Table of films that contain zinc with their band gap, electron affinity and ionisation energy

The table below lists the band gap, electron affinity and ionisation energy of 7 films that contain zinc, all calculated with PBEsol in SIESTA. The crystal structures were relaxed beforehand with a different method, HSE06.

```
crystal	crystal structure	film	band gap (eV)	electron affinity (eV)	ionisation energy (eV)
ZnCN2(110)	I-42d	9.3 Å	3.530	2.542	6.072
TiZnO3(10-11)	R-3	8.4 Å	2.929	3.732	6.662
MgZnSe2(110)	I-42d	6.2 Å	2.530	3.402	5.932
Zn3Hg2Se5(100)	Imm2	4.1 Å	2.143	3.627	5.769
Zn4CdTeSe4(11-20)	R3m	6.1 Å	1.937	3.713	5.650
SrZn2P2(11-20)	P-3m1	8.1 Å	1.378	2.412	3.790
LaZnPO(100)	P4/nmm	8.0 Å	1.359	2.421	3.781
```

The largest band gap here belongs to ZnCN2(110), at 3.530 eV. The smallest band gap belongs to LaZnPO(100), at 1.359 eV. Broadly, the crystals with a higher ionisation energy are the ones with a larger band gap, though there are exceptions. One exception is TiZnO3(10-11) compared with ZnCN2(110): the ionisation energy of TiZnO3(10-11) is higher (6.662 eV against 6.072 eV), but its band gap is smaller, at 2.929 eV against 3.530 eV.